### Results for films with (111) faces (maximum atomic spin moment and work function)

What follows are calculated maximum atomic spin moment and work function for 7 films with (111) faces. I did the calculations in SIESTA at the PBEsol level. I should mention that the geometries were relaxed beforehand with PBE.

```
crystal       crystal structure                    film  max. spin moment of an atom (μB)  work function (eV)
MnNi6Pt(111)                  –  8 Å, Mn at the surface                               3.8               4.704
MnNi3(111)           Cu3Au type                   6.2 Å                               3.6               4.660
Fe(111)                     bcc                   5.7 Å                               3.1               3.571
Fe3Pt(111)           Cu3Au type                   6.5 Å                               3.0               4.814
FeNi3(111)           Cu3Au type                   8.2 Å                               2.9               5.006
VPt3(111)            Cu3Au type                   9.1 Å                               1.3               5.361
Ni3Pt(111)                    –  8 Å, Pt at the surface                               0.8               5.080
```

I see a general trend: a larger work function usually comes with a smaller maximum atomic spin moment. An exception I noticed is MnNi6Pt(111): its work function of 4.704 eV is above the 3.571 eV of Fe(111), but its maximum atomic spin moment, 3.8 μB, is larger than the 3.1 μB I get for Fe(111).